For 18 crystals that contain bromine, band gaps were calculated with PBEsol using VASP 6.6.1 and are tabulated below. The mean atomic mass is not calculated but follows from the formula.

| crystal | structure | band gap (eV) | mean atomic mass (u) |
|---|---|---|---|
| Cs2Br | CdI2 type | 0.00 | 115.2 |
| Bi4I3BrO4 | P4mm | 1.55 | 113.4 |
| CsBr | Cm | 4.23 | 106.4 |
| Ce3CoBr3 | Pm-3m | 0.00 | 102.7 |
| KAg4Br | I4/mcm | 0.03 | 91.7 |
| Cs2BrF | R-3m | 4.37 | 91.2 |
| RbBr | Imm2 | 4.01 | 82.7 |
| MnBr3 | ReO3 type | 0.00 | 73.7 |
| CaScBr5 | P1 | 2.55 | 69.2 |
| KBr | Cm | 4.28 | 59.5 |
| KBr | P-3m1 | 4.16 | 59.5 |
| KBr | rock salt | 4.28 | 59.5 |
| KBr | P1 | 4.27 | 59.5 |
| KNaBr2 | R-3m | 4.10 | 55.5 |
| ZnBrF | R3m | 1.60 | 54.8 |
| K2Br | antifluorite | 0.00 | 52.7 |
| K3SBr | Pm-3m | 1.70 | 45.9 |
| H2CBr2 | C2/c | 4.16 | 34.8 |

No clear link between band gap and mean atomic mass appears in these data. The band gap hardly separates CsBr (4.23 eV) from KBr (P1) (4.27 eV), while the mean atomic mass does, at 106.4 u and 59.5 u.